The table lists elastic constant C12, Young's modulus and elastic constant C44 for 6 crystals of space group P31m, calculated with PBEsol in VASP 6.6.1.

| crystal | C12 (GPa) | Young's modulus (GPa) | C44 (GPa) |
|---|---|---|---|
| Al2Ga3InN6 | 125.4 | 254.2 | 87.15 |
| Ga5InAs6 | 44.7 | 97.7 | 31.51 |
| Zn6TeS5 | 53.9 | 82.2 | 26.05 |
| Cd6TeS5 | 48.5 | 45.0 | 14.30 |
| Hg6TeS5 | 47.9 | 40.8 | 12.44 |
| Rb3As5O9 | 9.1 | 11.4 | 0.75 |

Every crystal holds the same rank in Young's modulus as in elastic constant C44. In the series Zn6TeS5 82.2 GPa, Cd6TeS5 45.0 GPa, Hg6TeS5 40.8 GPa, one element moves down its group and the Young's modulus falls at each step. The Young's modulus is highest for Al2Ga3InN6, at 254.2 GPa, and lowest for Rb3As5O9, at 11.4 GPa.